## Calculated density and mean nearest-neighbour distance of crystals of space group Fmm2 that contain gold

This table lists 9 crystals of space group Fmm2 that contain gold with their density and mean nearest-neighbour distance. All values were calculated with PBEsol in VASP.

```
crystal         density (g/cm³)  mean nearest-neighbour distance (Å)
Au12Sn3Sb                 15.91                               2.9147
Na4AgAu3Te2Se2             7.30                               2.8804
Au12Bi3Sb                 16.14                               2.8602
In3Ag2Au                  10.16                               2.8211
Cu3Ag2Au                  10.91                               2.4658
Cs2Zr2Au2PN3               5.79                               2.2526
Rb2Zr2Au2PN3               5.46                               2.2230
K2Zr2Au2PN3                5.08                               2.1970
Li4CuAgAu2O4               7.19                               1.9515
```

Of all entries, Au12Bi3Sb has the highest density (16.14 g/cm³) and K2Zr2Au2PN3 the lowest (5.08 g/cm³). A higher density usually goes with a larger mean nearest-neighbour distance in this table, with some exceptions. For Cu3Ag2Au and Na4AgAu3Te2Se2 the tendency is reversed: density 10.91 g/cm³ against 7.30 g/cm³, mean nearest-neighbour distance 2.4658 Å against 2.8804 Å, so Cu3Ag2Au has the higher density but the smaller mean nearest-neighbour distance. Li4CuAgAu2O4 and Rb2Zr2Au2PN3 form a further exception. The density of Li4CuAgAu2O4, 7.19 g/cm³, is higher than the 5.46 g/cm³ of Rb2Zr2Au2PN3, whereas the mean nearest-neighbour distance of Li4CuAgAu2O4, 1.9515 Å, is smaller than the 2.2230 Å of Rb2Zr2Au2PN3. Along K2Zr2Au2PN3 5.08 g/cm³, Rb2Zr2Au2PN3 5.46 g/cm³, Cs2Zr2Au2PN3 5.79 g/cm³, where one element moves down its group of the periodic table, the density goes up at every step.